The table below lists the density of states near the Fermi level and work function of 14 films with (0001) faces, as calculated with rSCAN in GPAW 26.7.0. The crystal structures used in these calculations had previously been relaxed with PBEsol.

| crystal | crystal structure | film | DOS within 0.2 eV of the Fermi level (states/eV per atom) | work function (eV) |
|---|---|---|---|---|
| Rh3Si2(0001) | – | 10 Å, Rh at the surface | 0.5 | 4.65 |
| Ag(0001) | P6_3/mmc | 16.3 Å | 0.3 | 4.59 |
| Co(0001) | P6_3/mmc | 13.9 Å | 0.7 | 5.11 |
| Sc(0001) | hcp | 7.6 Å | 2.4 | 3.79 |
| TaGe2(0001) | – | 9 Å, Ge at the surface | 0.8 | 4.45 |
| NbSi2(0001) | P6_222 | 10.9 Å | 0.7 | 4.12 |
| Rh(0001) | hcp | 6.5 Å | 2.0 | 5.33 |
| MgAl2(0001) | CdI2 type | 21.5 Å | 0.4 | 4.11 |
| TaGeAs(0001) | – | 9 Å, As at the surface | 0.4 | 4.55 |
| In(0001) | P6_3/mmc | 19.0 Å | 0.5 | 4.02 |
| NbGe2(0001) | P6_222 | 4.5 Å | 0.7 | 4.40 |
| Pt2Si3(0001) | P6_3/mmc | 12.0 Å | 0.3 | 4.40 |
| Au(0001) | P6_3/mmc | 16.7 Å | 0.3 | 5.31 |
| PtRh2Si2(0001) | – | 10 Å, Pt at the surface | 0.3 | 4.87 |

No clear relation between the work function and the density of states near the Fermi level appears in this table.